# Computed mean nearest-neighbour distance and longitudinal speed of sound, crystals of three elements

Given: the mean nearest-neighbour distance and longitudinal speed of sound of 7 crystals of three elements, as calculated with MACE-MPA-0 in MACE.

| crystal | mean nearest-neighbour distance (Å) | longitudinal speed of sound (km/s) |
|---|---|---|
| PtRhPb4 (Cmme) | 2.95 | 2.7 |
| MgPbS2 (R-3m) | 2.75 | 4.3 |
| HfPt7Si8 (Pm) | 2.45 | 4.5 |
| AlGa2As3 (I-4m2) | 2.48 | 5.0 |
| TaAl3Rh2 (P4mm) | 2.58 | 5.4 |
| Fe5Co4Pt (P4/mmm) | 2.49 | 5.7 |
| In2Si3O9 (P6_3/mcm) | 1.72 | 6.7 |

The largest mean nearest-neighbour distance belongs to PtRhPb4, at 2.95 Å, and the smallest mean nearest-neighbour distance to In2Si3O9, at 1.72 Å. Where the mean nearest-neighbour distance is larger, the longitudinal speed of sound tends to be lower. TaAl3Rh2 and HfPt7Si8 go against it. Although the mean nearest-neighbour distance of TaAl3Rh2 (2.58 Å) is larger than that of HfPt7Si8 (2.45 Å), its longitudinal speed of sound (5.4 km/s) is higher than the 4.5 km/s of HfPt7Si8.